For 10 crystals that contain platinum, the table reports the formation energy and mean nearest-neighbour distance. These are calculated values: SevenNet 0.13.0 was used with SevenNet-0 throughout. The mean atomic mass in the table is not a result of the calculations. It follows directly from the chemical formula.

| crystal | structure | formation energy (eV/atom) | mean nearest-neighbour distance (Å) | mean atomic mass (u) |
|---|---|---|---|---|
| Fe2CoPtB2 | Cm | -0.24 | 2.0877 | 65 |
| CoNi4Pt3Si8 | Cm | -0.59 | 2.3415 | 69 |
| PdPtTeS | Pmm2 | -0.34 | 2.4148 | 115 |
| Fe8Ni3Pt | P-3m1 | 0.05 | 2.4420 | 68 |
| Pt2Ru2Si3Ge | Pm | -0.62 | 2.4555 | 94 |
| PdPt3SiGe3 | Pm | -0.53 | 2.5013 | 117 |
| Ni3Pd2Pt3 | P4mm | 0.05 | 2.6014 | 122 |
| CuPt | R-3m | -0.17 | 2.6690 | 129 |
| NiCuPt2 | P-6m2 | -0.07 | 2.6719 | 128 |
| Pd5Pt3Mo4 | C2 | -0.27 | 2.7223 | 125 |

Pd5Pt3Mo4 has the largest mean nearest-neighbour distance in this set, 2.7223 Å, while Fe2CoPtB2 has the smallest, 2.0877 Å. The mean atomic mass and the mean nearest-neighbour distance tend to go together in this table: a higher mean atomic mass usually comes with a larger mean nearest-neighbour distance. CuPt and Pd5Pt3Mo4 go against this tendency. The mean atomic mass of CuPt (129 u) is higher than that of Pd5Pt3Mo4 (125 u), yet its mean nearest-neighbour distance (2.6690 Å) is smaller than the mean nearest-neighbour distance of Pd5Pt3Mo4 (2.7223 Å).

These results do not tell whether every crystal listed can actually be made. Some are known only from calculations.